The table lists elastic constant C12, elastic constant C13 and transverse speed of sound for 18 crystals of space group P6_3mc. All values were calculated with PET-MAD-S 1.6 in UPET 0.3.1.

```
crystal	C12 (GPa)	C13 (GPa)	transverse speed of sound (km/s)
H4NF	31	26.8	2.3
CaGa2GeTe	26	25.4	2.4
NaCdP	36	5.6	2.1
VSbC2	105	99.1	3.1
TiNbAlC	67	97.8	4.7
BeAuSb	93	44.0	1.3
Zr2Mo2SiC3	149	137.2	4.0
BeAgSb	68	23.8	1.6
K6MgTe4	13	12.5	1.5
CsSnAs	15	13.0	1.7
Hg2SeS	43	36.2	1.3
K6ZnTe4	12	13.1	1.6
KSnBi	13	11.4	1.6
ZnHgS2	49	46.1	1.8
Ge3Pb	37	30.2	2.0
TiSi2C3	105	66.5	5.9
KSnP	18	17.6	2.4
NaSnN	47	18.3	3.1
```

For the elastic constant C13, NaCdP marks the low end of the table and Zr2Mo2SiC3 the high end. Crystals with a higher elastic constant C12 mostly have a higher elastic constant C13 as well. The tendency does not hold for NaCdP and K6ZnTe4. NaCdP has a higher elastic constant C12 (36 GPa vs. 12 GPa). Its elastic constant C13 is nonetheless lower (5.6 GPa vs. 13.1 GPa). A similar elastic constant C12 does not mean a similar elastic constant C13. TiNbAlC and BeAgSb have 67 GPa and 68 GPa, but 97.8 GPa and 23.8 GPa.